Mean nearest-neighbour distance and band gap, calculated with r2SCAN in VASP, for 16 crystals that contain lutetium. Values are below.

```
crystal              mean nearest-neighbour distance (Å)  band gap (eV)
LuInO3 (R-3)                                       2.152            3.3
LuIn3 (Cu3Au type)                                 3.227            0.0
LaLuMgO4 (Aem2)                                    2.075            4.4
LuS (NiAs type)                                    2.707            0.0
Lu2Pd2Sn (P4/mbm)                                  2.826            0.0
La2LuScO6 (R3)                                     2.203            4.0
LaLuRu6Si4 (P6/mmm)                                2.543            0.0
LuScOs4 (P6_3mc)                                   2.714            0.0
Ca2LuRuO6 (C2/m)                                   2.053            0.8
La2LuTaO7 (Cmmm)                                   2.148            3.5
LuTaO4 (Cmmm)                                      2.014            3.2
LuSc2N3 (Immm)                                     2.268            0.2
LuYAl6 (P4/mmm)                                    2.953            0.0
LuGe3H3O6 (R3m)                                    1.410            2.4
Lu2Ti2O7 (Fd-3m)                                   2.005            3.1
LuRu2Sn (Heusler)                                  2.818            0.0
```

The mean nearest-neighbour distance of LuIn3 is the largest here, 3.227 Å. That of LuGe3H3O6 is the smallest, 1.410 Å. Most crystals here follow one pattern. The larger the band gap, the smaller the mean nearest-neighbour distance. A few break it. Compare La2LuScO6 and LuGe3H3O6. La2LuScO6 has the larger band gap, 4.0 eV against 2.4 eV. But its mean nearest-neighbour distance is larger, 2.203 Å against 1.410 Å.